### Calculated mean nearest-neighbour distance and density of crystals that contain bismuth

For 10 crystals that contain bismuth, we collect here the mean nearest-neighbour distance and density as calculated with PET-MAD-S 1.6 using UPET 0.3.1. Note on the columns: the mean atomic mass is derived from the formula, not from the calculations.

\begin{tabular}{lrrr}
\hline
crystal & mean nearest-neighbour distance (Å) & density (g/cm³) & mean atomic mass (u) \\
\hline
BiVO4 (Cmmm) & 1.9425 & 7.0 & 54.0 \\
ScIn3Bi2N6 (C2) & 2.3101 & 9.0 & 74.3 \\
Ba2TaBiO6 (R-3) & 2.1749 & 8.0 & 76.1 \\
BiCl3 (P6\_3/m) & 2.8304 & 5.0 & 78.8 \\
Li2AuBi (F-43m) & 2.9155 & 9.1 & 105.0 \\
CuPdSnBi (P3m1) & 2.6753 & 10.0 & 124.4 \\
TaNbBiAs (Cm) & 2.6715 & 11.6 & 139.4 \\
YBi (rock salt) & 3.1620 & 7.8 & 148.9 \\
GaInBi2 (R3m) & 2.7941 & 7.1 & 150.6 \\
Tl2BiSbTe4 (C2/m) & 3.1912 & 7.4 & 156.2 \\
\hline
\end{tabular}

There is a general trend for the mean atomic mass to be higher where the mean nearest-neighbour distance is larger. Not every crystal follows this pattern. Compare BiCl3 and TaNbBiAs, whose mean nearest-neighbour distance values are 2.8304 Å and 2.6715 Å, respectively. Although the mean nearest-neighbour distance of BiCl3 is larger, its mean atomic mass (78.8 u) is lower than that of TaNbBiAs (139.4 u). A close match in mean nearest-neighbour distance does not guarantee a similar mean atomic mass. For BiCl3 and GaInBi2, the mean nearest-neighbour distance is 2.8304 Å and 2.7941 Å, while the mean atomic mass is 78.8 u and 150.6 u.